Using the unnamed code with PBEsol, the distance to the site's neighbours, density of states near the Fermi level, substitution energy and change in volume per atom were calculated for 6 point defects in crystals that contain tellurium, and the results are collected in the table below.

```
crystal	crystal structure	defect	mean distance to neighbours (Å)	DOS within 0.4 eV of the Fermi level (states/eV per atom)	substitution energy (eV)	change in volume (%)
ZrTe	WC type	Ti-doped, cell of 36 atoms	2.8363	0.27	0.69	-0.6
GaTe	rock salt	Se-doped, cell of 32 atoms	2.8025	0.37	-0.23	-1.1
GaIn3GeTe5	Imm2	As-doped, cell of 30 atoms	2.7712	0.38	0.43	-1.7
GeSb2Te4	R-3m	Sn-doped, cell of 28 atoms	3.0624	0.41	-0.38	0.3
PdTe	NiAs type	I-doped, cell of 32 atoms	2.8678	0.51	0.43	0.6
Hf5Te4	I4/m	P-doped, cell of 27 atoms	2.6737	0.58	-0.47	-1.1
```

The change in volume per atom and the distance to the site's neighbours seem to follow each other: in most cases, a crystal with a larger change in volume per atom also has a larger distance to the site's neighbours. I-doped PdTe and Sn-doped GeSb2Te4 go against this tendency. I-doped PdTe has the larger change in volume per atom of the two (0.6 % against 0.3 %), but its distance to the site's neighbours (2.8678 Å) is smaller than that of Sn-doped GeSb2Te4 (3.0624 Å).

The defects are neutral, and their energies are given for atoms exchanged with the pure elements.